Table of minimum direct gap, c-axis lattice thermal conductivity at 300 K and formation energy: crystals of space group P-4m2

The table lists minimum direct gap, c-axis lattice thermal conductivity at 300 K and formation energy for 6 crystals of space group P-4m2. All values were calculated with r2SCAN in the unnamed plane-wave code.

| crystal | minimum direct gap (eV) | c-axis lattice thermal conductivity at 300 K (W/(m K)) | formation energy (eV/atom) |
|---|---|---|---|
| Cd4Te3Se | 1.0 | 4 | -0.61 |
| InCuTe2 | 0.3 | 7 | -0.36 |
| Mg4Te3Se | 2.8 | 10 | -1.15 |
| CdZnS2 | 1.9 | 13 | -0.89 |
| AlGaIn2As4 | 0.7 | 16 | -0.44 |
| Al2GaInP4 | 2.0 | 23 | -0.58 |

Mostly, the formation energy is lower in crystals whose minimum direct gap is larger. Against the trend, Al2GaInP4 has a larger minimum direct gap than Cd4Te3Se, 2.0 eV against 1.0 eV, and a formation energy that is higher, -0.58 eV/atom against -0.61 eV/atom. Of the crystals listed, 3 contain indium. For them the formation energy averages -0.46 eV/atom. The remaining crystals average -0.88 eV/atom.